**The maximum atomic spin moment and change in volume per atom of antimony-doped crystals**

The table below lists the maximum atomic spin moment and change in volume per atom of 14 antimony-doped crystals, all calculated with r2SCAN in VASP 6.6.1.

```
crystal    crystal structure                      defect  max. spin moment of an atom (μB)  change in volume (%)
SiGe3O8                   C2  Sb-doped, cell of 24 atoms                             0.229                  6.62
SiS2                   I-42d  Sb-doped, cell of 24 atoms                             0.132                  5.07
Si2N2O                Cmc2_1  Sb-doped, cell of 30 atoms                             0.229                  3.21
Si3Ge3N8                P31c  Sb-doped, cell of 28 atoms                             0.201                  2.98
Zn2TeSe                  R3m  Sb-doped, cell of 28 atoms                             0.222                  2.73
Li2GePbS4              I-42m  Sb-doped, cell of 32 atoms                             0.130                  2.49
AlAgS2                 I-42d  Sb-doped, cell of 32 atoms                             0.253                  2.40
CdTe             zinc blende  Sb-doped, cell of 32 atoms                             0.215                  2.01
Zn5Te4S                  R3m  Sb-doped, cell of 40 atoms                             0.290                  2.01
Mg2SeS                 P-4m2  Sb-doped, cell of 32 atoms                             0.286                  1.89
MnPt3             Cu3Au type  Sb-doped, cell of 32 atoms                             4.072                  1.33
Cd2TeSe                  R3m  Sb-doped, cell of 28 atoms                             0.229                  1.29
K2SnAs2                 Ibam  Sb-doped, cell of 30 atoms                             0.091                  0.51
MgCdTe2                 P3m1  Sb-doped, cell of 36 atoms                             0.193                 −0.06
```

The largest change in volume per atom in the table belongs to Sb-doped SiGe3O8, at 6.62 %, and the smallest to Sb-doped MgCdTe2, at −0.06 %. Knowing the change in volume per atom of a crystal here tells us little about its maximum atomic spin moment. The 4 crystals that contain silicon have a mean change in volume per atom of 4.47 %, the others a mean of 1.66 %.